### Results for crystals that contain silicon: densities of states at the Fermi level

The following table contains calculated densities of states at the Fermi level for 7 crystals that contain silicon. The calculations were done with WC in GPAW. Prior to these calculations, the crystal structures were relaxed with PBEsol. Unlike the other columns, the mean atomic mass was not calculated but obtained from the formula.

```
crystal     structure  DOS at the Fermi level (states/eV per atom)  mean atomic mass (u)
YAl2Si2         P-3m1                                         0.32                    40
PdSi             Pnma                                         0.23                    67
TaVSi2Ge2          Cm                                         0.34                    72
TaNbSi2Ge2         Cm                                         0.29                    79
TaMoSi2Ge2         Cm                                         0.27                    80
NiPtSi       P6_3/mmc                                         0.54                    94
TaWSi2Ge2          Cm                                         0.25                    94
```

The density of states at the Fermi level and the mean atomic mass do not appear to be related in any clear way here.